# On the formation energy, maximum atomic spin moment and volume per atom of crystals that contain nickel

The table lists the formation energy, maximum atomic spin moment and volume per atom of 13 crystals that contain nickel, calculated with PBE in VASP. The mean atomic mass was not a calculated result but followed from the formula.

| crystal | formation energy (eV/atom) | mean atomic mass (u) | max. spin moment of an atom (μB) | volume per atom (Å³) |
|---|---|---|---|---|
| CoNiSn2 (P4/mmm) | 0.09 | 88.8 | 0.52 | 16.01 |
| CsNi3Sn3 (Pmmn) | 0.05 | 95.0 | 0.00 | 21.08 |
| LaZnNi12 (Fm-3c) | −0.10 | 64.9 | 0.40 | 12.81 |
| Mn3Ni9Ge4 (P4/mmm) | −0.21 | 61.5 | 3.29 | 11.92 |
| LaIn6Ni7 (Ibam) | −0.23 | 88.5 | 0.00 | 17.06 |
| Co8NiSi4B2 (I-42m) | −0.45 | 44.3 | 0.22 | 10.15 |
| Sr3Ni6Sb4P2 (Immm) | −0.62 | 77.6 | 0.00 | 19.50 |
| Zr6TaNi6B8 (P6/m) | −0.66 | 55.6 | 0.00 | 11.90 |
| YNiSn (Pnma) | −0.69 | 88.8 | 0.00 | 20.43 |
| MnNi6O8 (Fm-3m) | −0.79 | 35.7 | 2.74 | 9.86 |
| YNiSi (Pnma) | −0.83 | 58.6 | 0.00 | 17.05 |
| CoNiC2O6 (R-3) | −1.14 | 23.8 | 2.57 | 9.38 |
| Sr3Ni2O5 (Immm) | −2.00 | 46.0 | 0.34 | 14.02 |

As a tendency, crystals with a higher formation energy also showed a higher mean atomic mass. This did not hold for Mn3Ni9Ge4 and YNiSn. Mn3Ni9Ge4 had a higher formation energy (−0.21 eV/atom, against −0.69 eV/atom for YNiSn), and yet its mean atomic mass was lower: 61.5 u against 88.8 u. Co8NiSi4B2 and YNiSi likewise departed from the tendency. With −0.45 eV/atom, Co8NiSi4B2 had a higher formation energy than YNiSi, which had −0.83 eV/atom, but the mean atomic mass of Co8NiSi4B2 (44.3 u) was lower than that of YNiSi (58.6 u). Taken as a group, the 3 crystals that contain oxygen averaged −1.31 eV/atom in formation energy, the remaining ones −0.36 eV/atom. CoNiSn2 had the highest formation energy, 0.09 eV/atom, and Sr3Ni2O5 the lowest, −2.00 eV/atom.

Densities from PBE are usually slightly too low, since its volumes are slightly larger than measured.